**Effective electron mass and minimum direct gap for a set of crystals that contain sodium**

For 7 crystals that contain sodium, the effective electron mass and minimum direct gap given below were obtained from PBEsol calculations carried out in FLEUR. Prior to these calculations, all structures were relaxed with r2SCAN.

```
crystal,structure,electron mass (mₑ),minimum direct gap (eV)
NaSrP,half-Heusler,0.21,1.741
NaCl,rock salt,0.39,5.044
NaCuCl2,R-3m,0.33,1.477
NaNbO3,R3m,0.75,3.356
NaLi2LaP2,P-3m1,0.44,1.104
NaCuBr2,R-3m,0.24,1.198
NaBr,rock salt,0.31,4.061
```

NaCl and NaLi2LaP2 mark the two ends of the minimum direct gap range, at 5.044 eV and 1.104 eV respectively. No clear relation between effective electron mass and minimum direct gap is apparent in this table.